This report covers 11 films with (001) faces that contain oxygen. Their mean nearest-neighbour distance and surface energy were obtained from PET-OMat-S calculations carried out in UPET and are given in the following table.

```
crystal,crystal structure,film,mean nearest-neighbour distance (Å),surface energy (J/m²)
EuO(001),rock salt,5.1 Å,2.35,0.27
PbSeO3(001),P2_1/m,6.4 Å,1.88,0.09
ZnO(001),rock salt,8.5 Å,2.15,0.57
YCrO3(001),Pnma,10.4 Å,2.04,1.53
ZnP2O6(001),C2/c,7.1 Å,1.57,1.01
GaInO3(001),C2/m,5.9 Å,1.91,1.07
SiO2(001),P4_12_12,5.3 Å,1.58,1.92
VO2(001),P4_2/mnm,7.0 Å,1.85,1.52
MgSiO3(001),C2/c,9.8 Å,1.70,1.07
ZrO2(001),P2_1/c,7.8 Å,2.01,1.16
IrO2(001),rutile,9.5 Å,1.94,2.22
```

No clear relation between surface energy and mean nearest-neighbour distance is apparent in this table. The largest mean nearest-neighbour distance in the table belongs to EuO(001) (2.35 Å), the smallest to ZnP2O6(001) (1.57 Å).